**Computed mean nearest-neighbour distance and minimum direct gap of films that contain mercury**

For 9 films that contain mercury, the mean nearest-neighbour distance and minimum direct gap given here come from PBE calculations run in VASP.

| crystal | crystal structure | film | mean nearest-neighbour distance (Å) | minimum direct gap (eV) |
|---|---|---|---|---|
| ZnCdHgS3(11-20) | P3m1 | 4.1 Å | 2.3831 | 1.90 |
| ZnCdHg2S4(010) | Cm | 8.2 Å | 2.4182 | 1.23 |
| CdHg2S3(11-20) | P3m1 | 4.2 Å | 2.4900 | 1.47 |
| CdHgSeS(11-20) | – | 9 Å, S at the surface | 2.5345 | 1.20 |
| Zn2BeHg2Te5(11-20) | R3m | 4.4 Å | 2.5920 | 1.79 |
| Hg3TeSeS(11-20) | P3m1 | 4.5 Å | 2.5999 | 1.20 |
| Hg3TeS2(110) | – | 7 Å, S at the surface | 2.6559 | 0.32 |
| HgSe(110) | zinc blende | 6.6 Å | 2.6562 | 0.66 |
| HgTe(110) | zinc blende | 11.8 Å | 2.8326 | 0.35 |

- As a rule, though not strictly, the mean nearest-neighbour distance falls as the minimum direct gap rises in this table.
- The tendency does not hold for Zn2BeHg2Te5(11-20) and ZnCdHg2S4(010). With a larger minimum direct gap (1.79 eV against 1.23 eV), Zn2BeHg2Te5(11-20) still has a larger mean nearest-neighbour distance (2.5920 Å against 2.4182 Å).
- Averaged over the 3 crystals that contain zinc, the minimum direct gap is 1.64 eV, compared with 0.87 eV for the rest.